# Band gap, elastic constant C44 and volume per atom of crystals of two elements, calculated values

Calculated band gap, elastic constant C44 and volume per atom of 6 crystals of two elements are collected in the table. All values were obtained with LDA+SOC in the unnamed plane-wave code.

```
crystal	structure	band gap (eV)	C44 (GPa)	volume per atom (Å³)
PtPb2	fluorite	0.0	13.6	24.270
Y2Se3	P-3m1	0.9	41.3	25.031
Y2S3	P-3m1	1.5	47.7	21.957
ThAl2	P6/mmm	0.0	84.6	22.288
Y2O3	P-3m1	4.1	95.4	12.880
TaPd	P4/nmm	0.0	126.0	15.731
```

The elastic constant C44 is highest for TaPd (126.0 GPa) and lowest for PtPb2 (13.6 GPa). Crystals with a higher elastic constant C44 tend to have a smaller volume per atom. Y2Se3 departs from this trend. Its elastic constant C44 is higher than that of PtPb2 (41.3 GPa against 13.6 GPa), yet its volume per atom is larger (25.031 Å³ against 24.270 Å³). Along the series Y2O3 95.4 GPa, Y2S3 47.7 GPa, Y2Se3 41.3 GPa, each step down the group lowers the elastic constant C44.